## Band gaps of crystals of space group I-4m2

This table presents the band gaps of 7 crystals of space group I-4m2. The values were computed with HSEsol using VASP 6.6.1. All calculations start from geometries that had been relaxed with PBE. The column for mean atomic mass follows from the formula of each crystal and does not depend on the calculations.

| crystal | mean atomic mass (u) | band gap (eV) |
|---|---|---|
| In3SbP2 | 88.0 | 0.39 |
| Ga3As2P | 65.0 | 1.38 |
| Li2TiPbO4 | 41.6 | 1.13 |
| HfTiSiGeO8 | 37.9 | 4.21 |
| ZrTiSiSnO8 | 34.5 | 4.01 |
| HfTiSi2O8 | 34.2 | 4.05 |
| CO2 | 14.7 | 9.79 |

A larger band gap is usually accompanied by a lower mean atomic mass in this table. An exception is Ga3As2P compared with Li2TiPbO4. Its band gap is larger: 1.38 eV versus 1.13 eV. Its mean atomic mass is higher: 65.0 u versus 41.6 u. The band gap ranges from 0.39 eV for In3SbP2 to 9.79 eV for CO2.